## Calculated band gap, ionisation energy and electron affinity of films that contain sulfur

For 14 films that contain sulfur, we calculated band gap, ionisation energy and electron affinity with WC, using GPAW 26.7.0. The results are given in the following table. Structural relaxation had been done separately, with PBEsol, prior to the calculations reported here.

| crystal | crystal structure | film | band gap (eV) | ionisation energy (eV) | electron affinity (eV) |
|---|---|---|---|---|---|
| Li2S(110) | antifluorite | 8.0 Å | 3.609 | 5.334 | 1.7 |
| BaCaS2(11-20) | R-3m | 8.5 Å | 2.061 | 4.153 | 2.1 |
| Ca6Pb4S5F10(11-20) | – | 10 Å, Pb at the surface | 2.250 | 4.987 | 2.7 |
| MgS(001) | rock salt | 7.8 Å | 2.808 | 5.569 | 2.8 |
| NaBiS2(11-20) | R-3m | 8.0 Å | 1.794 | 4.773 | 3.0 |
| Zn2TeS(11-20) | R3m | 8.1 Å | 1.909 | 5.489 | 3.6 |
| Mg3Te2S(11-20) | P-3m1 | 8.0 Å | 1.119 | 4.998 | 3.9 |
| InTlS2(11-20) | R-3m | 3.8 Å | 1.620 | 5.721 | 4.1 |
| SnS(010) | Pnma | 6.0 Å | 0.732 | 4.874 | 4.1 |
| GaInS2(100) | Pmn2_1 | 9.4 Å | 1.277 | 5.659 | 4.4 |
| CdS(110) | zinc blende | 10.3 Å | 1.566 | 6.009 | 4.4 |
| Hg2SeS(110) | – | 9 Å, S at the surface | 0.579 | 5.519 | 4.9 |
| Hf5S2O8(100) | – | 12 Å, S at the surface | 1.380 | 6.558 | 5.2 |
| Ti3S2O4(001) | – | 7 Å, S at the surface | 0.978 | 6.897 | 5.9 |

The electron affinity and the ionisation energy tend to rise together: a larger electron affinity usually comes with a higher ionisation energy. Against this trend, SnS(010) has a larger electron affinity than MgS(001) (4.1 eV versus 2.8 eV), and still the ionisation energy of SnS(010) is lower: 4.874 eV against 5.569 eV. The same kind of deviation is seen between NaBiS2(11-20) and Li2S(110). The electron affinity of NaBiS2(11-20) is larger than that of Li2S(110) (3.0 eV and 1.7 eV), and yet the ionisation energy of NaBiS2(11-20) is lower, at 4.773 eV against 5.334 eV. The ionisation energy ranges from 4.153 eV for BaCaS2(11-20) to 6.897 eV for Ti3S2O4(001).